**Maximum atomic spin moment, band gap on the k-point mesh and volume per atom across crystals of space group P-1**

For 15 crystals of space group P-1 we have calculated the maximum atomic spin moment, band gap on the k-point mesh and volume per atom with PBE+U, and the runs were done in VASP. The results are tabulated below. Zero stands for any gap under 0.1 eV.

\begin{tabular}{lrrr}
\hline
crystal & max. spin moment of an atom (μB) & gap on the k-point mesh (eV) & volume per atom (Å³) \\
\hline
EuZrGeO5 & 6.73 & 1.15 & 14.59 \\
KHf2MnF11 & 4.70 & 5.47 & 15.80 \\
Mn4Fe3PtO12 & 4.66 & 1.11 & 10.65 \\
Rb2KFe3O6 & 4.21 & 1.75 & 17.79 \\
Fe2Pd3PtO8 & 4.20 & 0.00 & 11.59 \\
Na4V3MnO8 & 3.90 & 1.02 & 11.10 \\
MnAs3O9 & 3.87 & 1.15 & 16.66 \\
CsMnW2O8 & 3.83 & 1.85 & 20.27 \\
K2Fe3Ge5O14 & 3.74 & 1.20 & 13.91 \\
Li4TiV3O8 & 2.44 & 0.31 & 9.44 \\
BaAl2Ni2O7 & 2.07 & 1.23 & 14.64 \\
NiAg2Mo2O8 & 1.81 & 2.19 & 14.30 \\
Rb4NiSi2O7 & 1.74 & 2.78 & 19.42 \\
ScNi6O8 & 1.73 & 0.00 & 13.41 \\
Ca2ZrVO6 & 0.99 & 1.52 & 12.30 \\
\hline
\end{tabular}

Taking only the 3 crystals that contain potassium gives a mean band gap on the k-point mesh of 2.81 eV. The rest of the table gives 1.19 eV. Where the volume per atom is larger, the band gap on the k-point mesh is mostly larger as well, though not in every case. Compare MnAs3O9 and NiAg2Mo2O8. Although MnAs3O9 has the larger volume per atom (16.66 Å³, with 14.30 Å³ for NiAg2Mo2O8), its band gap on the k-point mesh is smaller, at 1.15 eV against 2.19 eV. Another pair that goes against the trend is EuZrGeO5 and Ca2ZrVO6. The volume per atom of EuZrGeO5 is larger (14.59 Å³ vs 12.30 Å³), but its band gap on the k-point mesh of 1.15 eV is smaller than the 1.52 eV of Ca2ZrVO6.